In this table, 7 crystals that contain oxygen appear with their transverse speed of sound and elastic constant C13. None of the numbers were measured. All were calculated with PBEsol in the unnamed plane-wave code.

| crystal | transverse speed of sound (km/s) | C13 (GPa) |
|---|---|---|
| NbO2 (rutile) | 4.10 | 182 |
| ZrTi5O6 (P-62m) | 4.93 | 142 |
| BiVO4 (P4/nbm) | 2.56 | 112 |
| YScO3 (R32) | 3.90 | 107 |
| ZnCdO2 (P3m1) | 1.94 | 99 |
| Ba2NbFeO6 (P4/mmm) | 3.66 | 89 |
| Cs6Br3ClO (R-3c) | 1.32 | 8 |

Of all entries, NbO2 has the highest elastic constant C13 (182 GPa) and Cs6Br3ClO the lowest (8 GPa). Across the table, a higher elastic constant C13 is mostly found in crystals whose transverse speed of sound is higher. Against this tendency, ZrTi5O6 has a higher transverse speed of sound than NbO2 (4.93 km/s against 4.10 km/s) but a lower elastic constant C13 (142 GPa against 182 GPa).